**Crystals that contain bismuth compared by density of states near the Fermi level, Fermi velocity and formation energy**

The following table gives calculated density of states near the Fermi level, Fermi velocity and formation energy for 6 crystals that contain bismuth. The calculations used r2SCAN and were carried out in VASP.

| crystal | DOS within 0.2 eV of the Fermi level (states/eV per atom) | mean Fermi velocity (×10⁵ m/s) | formation energy (eV/atom) |
|---|---|---|---|
| InAuBi (half-Heusler) | 0.578 | 8.3 | -0.067 |
| InIrBi (half-Heusler) | 0.454 | 7.0 | -0.105 |
| PdBi (CsCl type) | 0.380 | 10.7 | -0.165 |
| In2BiAs (P-4m2) | 0.399 | 10.3 | -0.189 |
| PdBi (NiAs type) | 0.430 | 9.1 | -0.297 |
| SrBi (Cmcm) | 0.720 | 4.3 | -0.862 |

The formation energy and the Fermi velocity of these crystals do not follow each other in any clear way. Splitting the table by whether the crystals contain indium gives a mean formation energy of -0.120 eV/atom for those 3 crystals and -0.441 eV/atom for the rest.